Computed effective hole mass, minimum direct gap and density for crystals of three elements

Calculations with HSE06 in the unnamed code have now been completed for 13 crystals of three elements, and the table presents the resulting effective hole mass, minimum direct gap and density.

| crystal | structure | hole mass (mₑ) | minimum direct gap (eV) | density (g/cm³) |
|---|---|---|---|---|
| HfCdN2 | I4_1/amd | 0.6 | 2.73 | 10.425 |
| LuGaO3 | R-3c | 1.1 | 5.60 | 9.036 |
| CaHfN2 | I4_1/amd | 0.4 | 1.08 | 7.950 |
| YTaO4 | P2/c | 1.9 | 6.17 | 7.537 |
| LuSiO | R-3m | 0.6 | 1.66 | 7.415 |
| Sb2SeO2 | I4/mmm | 0.4 | 1.58 | 7.055 |
| ZrZnN2 | P3m1 | 0.5 | 3.96 | 6.259 |
| CaCu2Te2 | P-3m1 | 0.3 | 2.18 | 5.780 |
| HfTi3O8 | Immm | 2.2 | 3.79 | 5.735 |
| MgWS4 | P2/c | 0.5 | 0.46 | 4.556 |
| Ga3In2P5 | R3m | 0.3 | 1.64 | 4.385 |
| MgAs2O6 | C2/m | 2.6 | 4.85 | 3.967 |
| Ca5SeS4 | C2/m | 0.5 | 3.70 | 2.852 |

- The table shows a tendency for effective hole mass and minimum direct gap to increase together, though not without exceptions.
- MgWS4 and CaCu2Te2 form an exception: the larger effective hole mass belongs to MgWS4 (0.5 mₑ, compared with 0.3 mₑ), whereas its minimum direct gap (0.46 eV) is smaller than that of CaCu2Te2 (2.18 eV).
- A further exception is found for HfCdN2 and ZrZnN2. The effective hole mass of HfCdN2 is larger (0.6 mₑ against 0.5 mₑ), yet its minimum direct gap is smaller than that of ZrZnN2 (2.73 eV against 3.96 eV).
- Averaged over the 6 crystals that contain oxygen, the minimum direct gap is 3.94 eV. For the remaining crystals the mean is 2.25 eV.